In this example we consider 12 iron-doped crystals. For each of them the density of states near the Fermi level and maximum atomic spin moment were calculated at the r2SCAN level using the unnamed plane-wave code, and the results are collected in the following table. The geometry of each crystal was fixed in advance by a relaxation with PBE.

```
crystal      crystal structure                                                               defect  DOS within 0.4 eV of the Fermi level (states/eV per atom)  max. spin moment of an atom (μB)
Zn2NiPd                   Pmmm                                           Fe-doped, cell of 32 atoms                                                      0.360                             2.727
VPt3                Cu3Au type                                           Fe-doped, cell of 32 atoms                                                      0.877                             3.641
HfNbAl6                   C2/m                                           Fe-doped, cell of 24 atoms                                                      0.317                             2.872
TiTaAl4                   Amm2                                           Fe-doped, cell of 36 atoms                                                      0.388                             2.589
Zn2NiCu                   Pmmm  Fe-doped, −2.4% biaxial strain in the (010) plane, cell of 32 atoms                                                      0.375                             2.753
CoNi3O4                   Cmmm                                           Fe-doped, cell of 32 atoms                                                      0.150                             3.646
NiPdSi                   P-62m                                           Fe-doped, cell of 27 atoms                                                      0.295                             1.960
Pd4Pt2Si2Ge               Amm2                                           Fe-doped, cell of 36 atoms                                                      0.237                             2.268
Al2CoNi                Heusler                                           Fe-doped, cell of 32 atoms                                                      0.269                             1.111
NiRu3                    P-6m2   Fe-doped, +1% biaxial strain in the (0001) plane, cell of 36 atoms                                                      0.969                             3.140
AlCu                      C2/m                                           Fe-doped, cell of 30 atoms                                                      0.237                             2.863
Al10WMo                   P312                                           Fe-doped, cell of 48 atoms                                                      0.216                             2.853
```

Among these crystals, the density of states near the Fermi level is highest for Fe-doped NiRu3 and lowest for Fe-doped CoNi3O4, with values of 0.969 states/eV per atom and 0.150 states/eV per atom respectively. The maximum atomic spin moment does not follow the density of states near the Fermi level in any clear way here.